Calculations with PBEsol in the unnamed plane-wave code gave the maximum shift of a host atom, maximum gap near the Fermi level, outward shift of the neighbours and defect formation energy shown here for 14 point defects in crystals that contain tin.

```
crystal      crystal structure                                             defect  max. shift of a host atom (Å)  max. gap near the Fermi level (eV)  mean outward shift of neighbours (Å)  defect formation energy (eV)
ZrHfSnSe6                    –         Hf-on-Zr antisite, sheet, cell of 36 atoms                           0.02                                 0.4                                 -0.02                         0.035
Si4GeSn                    P-1                Si-on-Ge antisite, cell of 36 atoms                           0.04                                 0.4                                 -0.03                         0.030
Si2GeSnO8                   C2                Ge-on-Si antisite, cell of 24 atoms                           0.15                                 3.2                                  0.12                         3.527
Ba4Zr3SnO12             P4/mmm          O vacancy (site 2 of 5), cell of 39 atoms                           0.21                                 2.4                                  0.03                         6.536
GeSnO4                    P2/c                       Sn vacancy, cell of 23 atoms                           0.22                                 1.3                                  0.06                        11.225
SiGeSn2O8                   P2         Sn vacancy (site 1 of 2), cell of 47 atoms                           0.22                                 1.9                                  0.04                        11.295
Si4SnC5                    R3m   C-on-Si antisite (site 4 of 4), cell of 30 atoms                           0.24                                 0.2                                 -0.23                         4.069
Ba2TiSnO6                Fm-3m                        O vacancy, cell of 29 atoms                           0.25                                 1.9                                  0.01                         3.793
Si3Sn9O16                 C222          O vacancy (site 5 of 6), cell of 27 atoms                           0.36                                 1.0                                  0.36                         3.608
Sn3PbO4                      –  Sn vacancy (site 1 of 2), sheet, cell of 31 atoms                           0.36                                 2.1                                  0.34                         3.022
Sn2SeS3                      –                Se vacancy, sheet, cell of 35 atoms                           0.58                                 0.6                                  0.09                         1.394
SnSiO4                      P2          O vacancy (site 1 of 6), cell of 35 atoms                           0.65                                 2.3                                  0.13                         3.897
SnS2                         –                Sn vacancy, sheet, cell of 35 atoms                           0.78                                 0.9                                 -0.30                         4.034
Si6GeSnO16                  C2          O vacancy (site 2 of 8), cell of 23 atoms                           0.93                                 3.6                                 -0.35                         5.013
```

The largest maximum shift of a host atom in the table belongs to the O vacancy in Si6GeSnO16 (0.93 Å), the smallest maximum shift of a host atom to the Hf-on-Zr antisite in ZrHfSnSe6 (0.02 Å). Sorting the entries by maximum gap near the Fermi level does not bring the maximum shift of a host atom into any clear order.